# Debye temperature, mean nearest-neighbour distance, density and Young's modulus computed for crystals of space group Pm

For 7 crystals of space group Pm, the Debye temperature, mean nearest-neighbour distance, density and Young's modulus were calculated with EAM in LAMMPS and collected in the table below.

\begin{tabular}{lrrrr}
\hline
crystal & elastic Debye temperature (K) & mean nearest-neighbour distance (Å) & density (g/cm³) & Young's modulus (GPa) \\
\hline
Fe3Co4Pd & 392.9 & 2.444 & 9.0 & 173.22 \\
FeCoNi8PdPt & 365.3 & 2.473 & 10.6 & 173.59 \\
Fe2Ni8PdPt & 359.1 & 2.471 & 10.6 & 167.14 \\
Ta3W4Mo & 338.1 & 2.635 & 16.9 & 299.45 \\
Fe2Ni4PdPt & 321.5 & 2.508 & 11.3 & 146.75 \\
CoNi2PdPt & 306.9 & 2.555 & 12.6 & 155.93 \\
Fe3Pt5 & 265.1 & 2.578 & 17.7 & 170.65 \\
\hline
\end{tabular}

The crystals with the higher density generally had the lower Debye temperature. An exception was Ta3W4Mo: its density of 16.9 g/cm³ was higher than the 11.3 g/cm³ of Fe2Ni4PdPt, yet its Debye temperature, 338.1 K, was higher than that of Fe2Ni4PdPt, 321.5 K. No crystal in the table exceeded Fe3Co4Pd in Debye temperature, which came to 392.9 K, and none fell below Fe3Pt5, at 265.1 K.